**Computed maximum zone-centre phonon frequency without LO shift, elastic constant C12, elastic constant C44 and formation energy for crystals of four elements**

Table 1 lists the maximum zone-centre phonon frequency without LO shift, elastic constant C12, elastic constant C44 and formation energy of 11 crystals of four elements. I calculated all values with PET-MAD-S 1.6 in UPET.

| crystal | structure | max. phonon at Γ, no LO shift (cm⁻¹) | C12 (GPa) | C44 (GPa) | formation energy (eV/atom) |
|---|---|---|---|---|---|
| BaMgCl2F2 | R-3m | 343.55 | 50 | 6.50 | -2.75 |
| Sc4AlGa3N8 | P-4 | 714.15 | 139 | 85.13 | -1.35 |
| La2GaAu4Sb | R-3m | 147.04 | 83 | 1.01 | -0.72 |
| MgTi4InC2 | P-6m2 | 623.32 | 52 | 62.62 | -0.71 |
| NaSbTeSe | R3m | 174.49 | 21 | 16.16 | -0.63 |
| Al5As2P2N | R3m | 713.49 | 80 | 42.02 | -0.61 |
| CaAg2IN | P4/mmm | 406.51 | 65 | 28.39 | -0.33 |
| AlInBiP | R3m | 327.57 | 35 | 22.83 | -0.13 |
| Ga2InBi2P | I-4m2 | 291.69 | 27 | 30.14 | -0.07 |
| WMoSiGe | P3m1 | 448.51 | 108 | 216.43 | -0.06 |
| CuAgPdSb | F-43m | 128.68 | 103 | 9.02 | 0.01 |

The maximum zone-centre phonon frequency without LO shift and the elastic constant C44 broadly go together in this table. A higher maximum zone-centre phonon frequency without LO shift usually comes with a higher elastic constant C44. The trend breaks down for BaMgCl2F2 relative to NaSbTeSe. Its maximum zone-centre phonon frequency without LO shift is higher, at 343.55 cm⁻¹ against 174.49 cm⁻¹, but its elastic constant C44 is lower, at 6.50 GPa against 16.16 GPa. The comparison of Al5As2P2N with WMoSiGe runs against the tendency too: the maximum zone-centre phonon frequency without LO shift is higher for Al5As2P2N (713.49 cm⁻¹) than for WMoSiGe (448.51 cm⁻¹), but the elastic constant C44 of Al5As2P2N (42.02 GPa) is lower than the 216.43 GPa I calculate for WMoSiGe. I find the highest maximum zone-centre phonon frequency without LO shift for Sc4AlGa3N8 (714.15 cm⁻¹) and the lowest maximum zone-centre phonon frequency without LO shift for CuAgPdSb (128.68 cm⁻¹). Splitting the table, the 3 crystals that contain antimony average 150.07 cm⁻¹ in maximum zone-centre phonon frequency without LO shift, while the others average 483.60 cm⁻¹.